Below are the mean nearest-neighbour distance and density of 17 crystals of space group I4/m. They were calculated with PBE. The program was VASP. The mean atomic mass is fixed by the composition. It was not calculated.

| crystal | mean atomic mass (u) | mean nearest-neighbour distance (Å) | density (g/cm³) |
|---|---|---|---|
| TiW4 | 157 | 2.74 | 16.19 |
| Ni4Mo | 66 | 2.54 | 9.40 |
| Sr2TiRuS6 | 52 | 2.52 | 4.19 |
| Hf5P4C | 103 | 2.44 | 10.07 |
| Li6I3N | 44 | 2.23 | 3.34 |
| ZrHfPb2O6 | 78 | 2.21 | 9.06 |
| Sr2HfSnO6 | 57 | 2.19 | 6.83 |
| Sb4N5 | 62 | 2.16 | 6.69 |
| Li6Br3N | 30 | 2.15 | 2.72 |
| Sr2ScSbO6 | 44 | 2.14 | 5.41 |
| HfCd2SnO6 | 62 | 2.13 | 7.92 |
| Sr2TaGaO6 | 52 | 2.13 | 6.84 |
| HfTi4N5 | 44 | 2.11 | 7.25 |
| KIr4O8 | 72 | 2.08 | 9.52 |
| Ca2TiSnO6 | 34 | 2.07 | 4.65 |
| Li4WO4 | 31 | 1.92 | 4.86 |
| Li4ReO4 | 31 | 1.92 | 5.05 |

TiW4 has the highest density in the table, at 16.19 g/cm³. Li6Br3N has the lowest, at 2.72 g/cm³. The table shows a tendency. The mean atomic mass mostly grows with the density. Compare Li4ReO4 with Li6I3N. The density is higher for Li4ReO4 (5.05 g/cm³ against 3.34 g/cm³). The mean atomic mass is lower for Li4ReO4 (31 u against 44 u). This runs against the tendency. Why is Li6I3N the less dense crystal? Its atoms are heavier than those of Li4ReO4. But they also occupy more space, with 21.684 Å³ per atom against 10.152 Å³. Density equals mean atomic mass over volume per atom. The larger volume outweighs the larger mass. The mean density is 3.99 g/cm³ for the 4 crystals that contain lithium. It is 8.00 g/cm³ for all other crystals.